## Computed formation energy and mean nearest-neighbour distance of crystals of space group I4/mmm

For this part of the report, 17 crystals of space group I4/mmm were calculated with PBEsol in VASP, and their formation energy and mean nearest-neighbour distance are given in the table.

| crystal | formation energy (eV/atom) | mean nearest-neighbour distance (Å) |
|---|---|---|
| In2CuO4 | −1.1585 | 2.060 |
| Hf2Mo3N5 | −1.0041 | 2.133 |
| Co2Ni3Si10 | −0.5326 | 2.293 |
| InCd2PO2 | −0.5147 | 2.315 |
| ZrNi2Si2 | −0.9011 | 2.374 |
| Cs2InAgCl2F4 | −2.0286 | 2.431 |
| Co4Rh | 0.0667 | 2.450 |
| SrLi2Nb2S7 | −1.1241 | 2.470 |
| BaNi2Ge2 | −0.4879 | 2.554 |
| Cd5Se4O | −0.5092 | 2.554 |
| AlRe2 | −0.2572 | 2.626 |
| MgGe2SeS2 | −0.6048 | 2.676 |
| CuPt8 | −0.0461 | 2.702 |
| Ta3Pt4 | −0.6705 | 2.710 |
| Pb3Se2S | −0.5365 | 2.985 |
| La2As | −1.0160 | 3.128 |
| Rb4HCl3 | −1.5178 | 3.171 |

Within this set of crystals, formation energy and mean nearest-neighbour distance showed no clear connection.